**Single layers compared by mean nearest-neighbour distance and energy above the bulk**

This table gives calculated mean nearest-neighbour distance and energy above the bulk of 18 single layers. The calculations were done with rVV10 in Quantum ESPRESSO.

| crystal | mean nearest-neighbour distance (Å) | energy above the bulk (J/m²) |
|---|---|---|
| SnSb2Te4 | 3.10 | 0.44 |
| PbBr2 | 3.07 | 0.24 |
| Ge3SnI8 | 3.07 | 0.26 |
| GeSb2Te4 | 3.02 | 0.47 |
| SiSnTe | 2.96 | 0.56 |
| ZrHfTe2Se2 | 2.78 | 0.40 |
| MoTe2 | 2.77 | 0.46 |
| CdCl2 | 2.68 | 0.25 |
| YSiTe3 | 2.63 | 0.34 |
| HfS2 | 2.59 | 0.36 |
| WSe2 | 2.57 | 0.47 |
| MoTeS | 2.56 | 0.58 |
| MgCl2 | 2.52 | 0.23 |
| NbS2 | 2.50 | 0.46 |
| TaS2 | 2.50 | 0.48 |
| SiPbTeC | 2.17 | 0.27 |
| CuSnO2 | 2.04 | 0.39 |
| AlN | 1.81 | 0.55 |

SnSb2Te4 and AlN mark the two ends of the range in mean nearest-neighbour distance, with 3.10 Å and 1.81 Å. No consistent trend connects the energies above the bulk to the mean nearest-neighbour distances in this set. With mean nearest-neighbour distances of 3.07 Å and 3.02 Å, Ge3SnI8 and GeSb2Te4 are close in mean nearest-neighbour distance. Their energies above the bulk, 0.26 J/m² and 0.47 J/m², differ clearly.